**Calculated band gap, density, mean nearest-neighbour distance and formation energy for crystals that contain rubidium**

Below are band gap, density, mean nearest-neighbour distance and formation energy for 16 crystals that contain rubidium. All numbers come from r2SCAN calculations run in VASP 6.6.1.

```
crystal,structure,band gap (eV),density (g/cm³),mean nearest-neighbour distance (Å),formation energy (eV/atom)
Rb3Bi,Fm-3m,0.55,4.235,3.90,-0.468
RbI,rock salt,4.44,3.474,3.70,-1.848
CsRbBr2,P-3m1,4.84,3.487,3.53,-2.073
RbLaAs,Imm2,0.00,4.901,3.13,-0.644
RbSr3AsSe2,P4/mmm,0.00,3.713,3.10,-1.525
RbCaBr3,cubic perovskite,4.81,3.306,3.08,-2.303
CsRbO,half-Heusler,1.90,4.570,3.02,-1.072
CsRbTl2Cl6,F-43m,1.19,4.046,2.91,-1.516
RbKSe3,Cmc2_1,1.01,3.681,2.79,-0.959
CsRbLiInCl6,R3m,3.99,3.342,2.75,-1.933
Rb2Au2ICl5,P1,0.64,4.581,2.57,-1.167
Rb2KInF6,Fm-3m,6.25,3.835,2.35,-2.992
RbKZrF6,P-3m1,7.45,3.708,2.19,-3.684
RbRu2BiO6,P4/mmm,0.00,8.019,2.11,-1.226
Rb2NbVO6,Fm-3m,0.85,5.541,2.11,-2.464
RbNaO2,Pmmn,2.28,3.366,2.06,-1.135
```

Broadly, where the formation energy is higher, the band gap is smaller. Compare CsRbO with RbSr3AsSe2. The formation energy of CsRbO is −1.072 eV/atom, that of RbSr3AsSe2 −1.525 eV/atom, and yet the band gap of CsRbO (1.90 eV) is larger than that of RbSr3AsSe2 (0.00 eV). Compare RbI with Rb2NbVO6 as well. The formation energy of RbI is higher (−1.848 eV/atom vs −2.464 eV/atom), while the band gap of RbI is larger (4.44 eV vs 0.85 eV). Splitting the table, the 3 crystals that contain potassium give a mean band gap of 4.90 eV, and the remaining ones 1.96 eV.